The Poisson's ratio and longitudinal speed of sound given here for 14 crystals of space group P4mm came from PET-MAD-S 1.6 calculations run in UPET.

```
crystal       Poisson's ratio  longitudinal speed of sound (km/s)
W2Si3Ge                  0.16                                 6.3
Ba2Cd2BiAsF2             0.27                                 3.2
ZrHfN2                   0.25                                 6.2
Zr2Ge2PBr                0.24                                 5.4
TiNbPtRu                 0.36                                 4.8
Sc2CuAg                  0.30                                 4.6
Mo2Si3Ge                 0.14                                 7.6
Cu2PtRh                  0.30                                 4.7
Ba2Zr2N3F3               0.26                                 5.2
Zr2Ge2PI                 0.18                                 3.9
CsSrBrCl2                0.29                                 3.0
ZnIrRuSn                 0.30                                 4.8
WMoSi2Ge2                0.17                                 6.4
Zr2Ge2PCl                0.25                                 5.8
```

Of all entries, TiNbPtRu had the highest Poisson's ratio, at 0.36, and Mo2Si3Ge the lowest, at 0.14. Where the Poisson's ratio was higher, the longitudinal speed of sound was mostly lower. An example that did not follow was TiNbPtRu against Ba2Cd2BiAsF2. The Poisson's ratio was 0.36 for TiNbPtRu and 0.27 for Ba2Cd2BiAsF2, yet the longitudinal speed of sound of TiNbPtRu (4.8 km/s) was higher than that of Ba2Cd2BiAsF2 (3.2 km/s).